For 18 crystals of four elements the formation energy and volume per atom were computed with PBE+U, using VASP, and the results are listed below.

\begin{tabular}{lrrr}
\hline
crystal & structure & formation energy (eV/atom) & volume per atom (Å³) \\
\hline
CsNiRhF6 & Imma & -2.37 & 16.1 \\
Cs2Ni3AgF12 & R-3m & -2.25 & 16.1 \\
MnMoO3F2 & Cmcm & -2.43 & 13.8 \\
KV2BiO6 & P4mm & -2.25 & 14.4 \\
YCo2NiO6 & Cmcm & -1.70 & 11.5 \\
YMnTlO4 & P4/nmm & -2.37 & 14.4 \\
TaNiAgO4 & P4\_322 & -1.95 & 12.7 \\
CsTl2FeF5 & P4/mbm & -2.36 & 21.5 \\
LuV4Cr3O12 & C2/m & -2.50 & 10.6 \\
Sr5CrFe2O10 & Fmm2 & -2.62 & 15.0 \\
Ca2NiSn2O7 & P-42\_1m & -2.17 & 15.6 \\
GdMn4Fe2Sn6 & Cmm2 & -0.11 & 18.0 \\
Li4In3FeO8 & C2/m & -2.02 & 10.9 \\
CoAuAsO4 & P2\_1/c & -1.25 & 17.0 \\
NaCrSiO4 & P2\_13 & -2.52 & 15.6 \\
Na2V2ZnO7 & P-42\_1m & -2.27 & 15.3 \\
Cs2LiCrF6 & P-3m1 & -3.14 & 18.2 \\
EuGdReC2 & Pnma & -0.08 & 18.5 \\
\hline
\end{tabular}

Of all the entries, CsTl2FeF5 comes out with the largest volume per atom (21.5 Å³) and LuV4Cr3O12 with the smallest (10.6 Å³). The formation energy does not say much about the volume per atom here. The two do not follow any clear pattern. Among the crystals, 12 contain oxygen. Their average volume per atom is 13.9 Å³, against 18.1 Å³ for the rest of the table. The formation energy is almost identical for YMnTlO4 (-2.37 eV/atom) and CsTl2FeF5 (-2.36 eV/atom), while the volume per atom is quite different: 14.4 Å³ against 21.5 Å³. These calculations do not show which of the crystals can be made in practice, and some are known only on paper.